Table of surface energy, minimum direct gap, ionisation energy and electron affinity for films with (100) faces

This table holds calculated surface energy, minimum direct gap, ionisation energy and electron affinity for 12 films with (100) faces. The calculations used PBEsol and were run in VASP.

| crystal | crystal structure | film | surface energy (J/m²) | minimum direct gap (eV) | ionisation energy (eV) | electron affinity (eV) |
|---|---|---|---|---|---|---|
| SiO2(100) | rutile | 18.9 Å | 1.331 | 4.65 | 8.529 | 3.9 |
| NbAlO4(100) | P2_1 | 14.6 Å | 1.272 | 2.55 | 7.524 | 5.0 |
| MgZn3O4(100) | Imm2 | 8.6 Å | 1.193 | 1.25 | 5.392 | 4.1 |
| AlCuO2(100) | Pna2_1 | 13.0 Å | 1.080 | 0.97 | 4.885 | 4.2 |
| Al5As4P(100) | I-4m2 | 8.0 Å | 0.834 | 1.51 | 5.434 | 4.4 |
| BaPbO3(100) | I4/mcm | 12.0 Å | 0.809 | 0.22 | 6.016 | 5.8 |
| GaCuO2(100) | Pna2_1 | 8.0 Å | 0.771 | 0.55 | 5.260 | 4.9 |
| GaIn2P3(100) | I-4m2 | 8.1 Å | 0.714 | 1.28 | 5.191 | 4.1 |
| BaLiTeF(100) | P4/nmm | 6.7 Å | 0.618 | 1.65 | 3.894 | 2.2 |
| BaTe3(100) | P-42_1m | 4.0 Å | 0.388 | 0.97 | 4.339 | 3.7 |
| ZnCd2Te3(100) | I-4m2 | 9.0 Å | 0.280 | 1.50 | 5.208 | 3.7 |
| AgAuTe(100) | Cmcm | 6.6 Å | 0.254 | 0.77 | 4.949 | 4.2 |

The surface energy is highest for SiO2(100) (1.331 J/m²) and lowest for AgAuTe(100) (0.254 J/m²). Where the ionisation energy is higher, the surface energy is mostly higher too. Against this trend, GaCuO2(100) has a surface energy of 0.771 J/m², which is lower than the 1.080 J/m² of AlCuO2(100), although its ionisation energy of 5.260 eV is higher than the 4.885 eV of AlCuO2(100). The same kind of exception appears when I compare AgAuTe(100) with BaLiTeF(100). The ionisation energy of AgAuTe(100) is 4.949 eV and that of BaLiTeF(100) is 3.894 eV, so AgAuTe(100) has the higher ionisation energy. Even so, the surface energy of AgAuTe(100) (0.254 J/m²) is lower than that of BaLiTeF(100) (0.618 J/m²). Crystals that contain tellurium (4 of them) average 0.385 J/m² in surface energy, while the others average 1.000 J/m². For AlCuO2(100) the surface energy is 1.080 J/m² and for AgAuTe(100) it is 0.254 J/m², a clear difference, even though their ionisation energy values, 4.885 eV and 4.949 eV, are nearly the same.